**Density of states near the Fermi level and formation energy for a set of crystals that contain germanium**

For 7 crystals that contain germanium, the table gives the density of states near the Fermi level and formation energy. The calculations used rev-vdW-DF2 as implemented in Quantum ESPRESSO. The mean atomic mass needs no calculation. It follows from the formula.

| crystal | structure | DOS within 0.2 eV of the Fermi level (states/eV per atom) | formation energy (eV/atom) | mean atomic mass (u) |
|---|---|---|---|---|
| Tl4GeC2 | R3m | 0.39 | 1.2010 | 130.6 |
| ScGe2BiTe5 | R3m | 0.13 | −0.4294 | 115.2 |
| Ga2Ge2Te5 | R3m | 0.30 | −0.1542 | 102.5 |
| HfGeSnC | R3m | 0.38 | 0.1858 | 95.5 |
| Mg2Ge2Te3Se3 | Cm | 0.16 | −0.3989 | 81.4 |
| TaSi4Ge2C3 | R3m | 0.34 | 0.0924 | 47.5 |
| Si3GeSnC3 | R3m | 0.24 | −0.0163 | 39.0 |

Tl4GeC2 has the highest density of states near the Fermi level, at 0.39 states/eV per atom, and ScGe2BiTe5 the lowest, at 0.13 states/eV per atom. There is a tendency for the formation energy to increase with the density of states near the Fermi level. An exception is Ga2Ge2Te5. Its density of states near the Fermi level is higher than that of Si3GeSnC3 (0.30 states/eV per atom against 0.24 states/eV per atom), but its formation energy is lower: −0.1542 eV/atom against −0.0163 eV/atom. Averaged over the 3 crystals that contain tellurium, the density of states near the Fermi level is 0.20 states/eV per atom. The other crystals average 0.34 states/eV per atom.